We have now calculated the band gap, formation energy and volume per atom for 9 crystals that contain silicon, using r2SCAN in VASP, and the results are collected in the table.

| crystal | structure | band gap (eV) | formation energy (eV/atom) | volume per atom (Å³) |
|---|---|---|---|---|
| ZrTi2TaSi8 | Pmm2 | 0.0 | −0.49 | 15.0 |
| Si8SnC | R3m | 0.0 | 0.30 | 19.4 |
| PdPt5SiGe2 | Amm2 | 0.0 | −0.52 | 15.1 |
| Si7Ge2Sn7 | P3m1 | 0.0 | 0.18 | 26.5 |
| RuSi | P2_13 | 0.3 | −0.65 | 13.0 |
| Sr2Si | antifluorite | 0.5 | −0.46 | 37.0 |
| GaCuSi2O6 | R3 | 0.7 | −2.20 | 8.9 |
| HfSiS4 | I4_1/amd | 2.1 | −1.17 | 20.7 |
| Na2MgSiO4 | Pc | 4.6 | −2.72 | 12.5 |

Where the formation energy is higher, the band gap is usually smaller. The trend does not hold for Sr2Si compared with PdPt5SiGe2. With −0.46 eV/atom against −0.52 eV/atom, Sr2Si has the higher formation energy, but its band gap of 0.5 eV is larger than that of PdPt5SiGe2, which is 0.0 eV.